Calculations with VASP at the LDA level supply the shear modulus and band gap of the 16 crystals of space group P3m1 assembled in the table.

| crystal | shear modulus (GPa) | band gap (eV) |
|---|---|---|
| GaInSbAs | 29.3 | 0.0 |
| ZnCdO2 | 24.7 | 0.0 |
| CdHgTeSe | 14.1 | 0.0 |
| Al3NiPd | 81.0 | 0.0 |
| HfMoCN | 187.0 | 0.0 |
| Al5Ni2Cu2Pt | 68.4 | 0.0 |
| Cd6TeSe3S2 | 15.5 | 0.0 |
| Zn3TeS2 | 31.8 | 0.2 |
| AlGaSbP | 38.4 | 0.3 |
| Si4Se7S | 28.5 | 0.3 |
| B3SbAsP | 117.1 | 0.4 |
| Al3SbAsP | 37.5 | 0.4 |
| Al3In3As5P | 34.2 | 0.5 |
| Cd6SeS5 | 18.1 | 0.6 |
| MgCdTe2 | 12.9 | 1.3 |
| LuYO3 | 57.9 | 4.3 |

At one end of the range of shear moduli stands HfMoCN with 187.0 GPa, at the other MgCdTe2 with 12.9 GPa. No consistent connection between the shear modulus and the band gap emerges from these data.